### Screening of sheets that contain sulfur: ionisation energy and electron affinity

This table reports calculated ionisation energy and electron affinity for 11 sheets that contain sulfur. All values come from HSE06 calculations performed in VASP. The crystal structures used in these calculations had previously been relaxed with PBE.

| crystal | ionisation energy (eV) | electron affinity (eV) |
|---|---|---|
| In4Te2SeS | 6.11 | 4.1 |
| Zr3Se5S | 6.18 | 4.9 |
| WMoTe2S2 | 5.33 | 3.5 |
| HfSeS | 6.35 | 4.9 |
| Sn2SeS | 4.74 | 3.1 |
| BiSbSeS2 | 6.18 | 5.0 |
| Ge4SeS3 | 5.14 | 3.1 |
| Sb4Se3S3 | 5.93 | 5.0 |
| ZrTi3S8 | 6.44 | 5.5 |
| ZrSnS4 | 7.25 | 6.1 |
| HfTeS | 4.85 | 4.5 |

Crystals with a larger electron affinity tend to have a higher ionisation energy as well, although the trend is not without exceptions. One departure from the trend concerns Sb4Se3S3 and Zr3Se5S. With 5.0 eV against 4.9 eV, Sb4Se3S3 has the larger electron affinity, but its ionisation energy (5.93 eV) is lower than that of Zr3Se5S (6.18 eV). Of the crystals in the table, 3 contain zirconium. Their electron affinity averages 5.5 eV, against 4.2 eV for the others.